For 12 crystals of space group Cm that contain oxygen we calculated the density and mean nearest-neighbour distance with rigid-ion Morse in LAMMPS 22 Jul 2025, and the table collects the results. The mean atomic mass is not a calculated result. It follows directly from the formula. Keep in mind that a calculation of this kind cannot show whether each of these crystals can actually be made. Some of them exist only on paper.

```
crystal        density (g/cm³)  mean nearest-neighbour distance (Å)  mean atomic mass (u)
ZnGeO3                   5.734                               1.8252                    37
Zn4GeSn3O12              4.577                               1.8684                    44
Mg2Zn3O5                 4.555                               1.9668                    32
Mg2TiSiO6                3.331                               1.7608                    22
Mg2TiSn3O10              5.030                               1.9649                    38
Al4Si2GeSnO14            4.093                               1.6936                    26
Mg2ZrTi3O10              3.769                               1.9250                    28
Mg3Zn4O7                 4.468                               1.9674                    32
ZrSn3O8                  5.586                               1.9882                    48
ZnSnO3                   6.476                               1.9654                    46
Ba2Sr2CaO5               5.319                               2.4914                    57
ZnSiO3                   4.682                               1.7487                    28
```

Roughly speaking, the crystals that have the higher mean atomic mass are also the ones with the larger mean nearest-neighbour distance, though there are exceptions. Zn4GeSn3O12 and Mg2Zn3O5 go against the trend. Zn4GeSn3O12 has the higher mean atomic mass of the two (44 u versus 32 u), but its mean nearest-neighbour distance of 1.8684 Å is smaller than the 1.9668 Å we get for Mg2Zn3O5. Here is a nice series: ZnSiO3 1.7487 Å, ZnGeO3 1.8252 Å, ZnSnO3 1.9654 Å. One element moves down its group, and the mean nearest-neighbour distance grows with each step. Of all the crystals here, Ba2Sr2CaO5 has the largest mean nearest-neighbour distance, at 2.4914 Å, and Al4Si2GeSnO14 has the smallest, at 1.6936 Å.